## Comparing formation energy and volume per atom across crystals that contain silicon

The table lists 10 crystals that contain silicon together with their formation energy and volume per atom. All values were calculated with r2SCAN in VASP 6.6.1.

```
crystal,structure,formation energy (eV/atom),volume per atom (Å³)
HfSi3O8,Fmm2,-3.154,20.2
SiO2,Ama2,-3.051,15.2
Tl3SiF7,P4/mbm,-2.684,16.4
K3SiBr7,P4/mbm,-1.484,32.8
PtSi,zinc blende,-0.425,19.6
TaWMoSi6,Fmm2,-0.366,13.8
WMoSi2Ge2,Cmmm,-0.163,14.2
TaSi,I-4m2,0.170,16.7
SiSn2Pb5,R3m,0.220,37.2
Si2GeSnC2,P3m1,0.454,15.6
```

We find no clear trend connecting formation energy and volume per atom for these crystals. The volume per atom is largest for SiSn2Pb5 (37.2 Å³) and smallest for TaWMoSi6 (13.8 Å³). We should keep one limit in mind. These calculations cannot tell us whether every crystal here can actually be made, and some exist only on paper.